Listed below are the minimum direct gaps of 8 crystals that contain germanium, as calculated with PBE using VASP 6.6.1. Structural relaxation was carried out with PBEsol before the calculations reported here. Mean atomic masses were obtained from the chemical formulas rather than from the calculations.

| crystal | structure | minimum direct gap (eV) | mean atomic mass (u) |
|---|---|---|---|
| GeF2 | P2_12_12_1 | 4.34 | 36.9 |
| HfGe3O8 | Amm2 | 2.00 | 43.7 |
| CsNaGeCl6 | F-43m | 1.57 | 49.0 |
| GeO2 | rutile | 1.54 | 34.9 |
| Si3Ge5 | Cm | 0.60 | 55.9 |
| HfGe3O8 | C2/m | 1.93 | 43.7 |
| TiGe2O6 | C222 | 4.19 | 32.1 |
| Si2Ge3Sn | I-4m2 | 0.21 | 65.5 |

Of the crystals listed, GeF2 has the largest minimum direct gap (4.34 eV) and Si2Ge3Sn the smallest minimum direct gap (0.21 eV). The mean atomic masses and minimum direct gaps in the table are broadly anticorrelated: crystals with a higher mean atomic mass mostly show a smaller minimum direct gap. This trend is not followed by HfGe3O8 (Amm2) and GeO2. For HfGe3O8 (Amm2), the mean atomic mass is 43.7 u and the minimum direct gap is 2.00 eV, while for GeO2 they are 34.9 u and 1.54 eV. Thus the mean atomic mass of HfGe3O8 (Amm2) is higher, but its minimum direct gap is larger.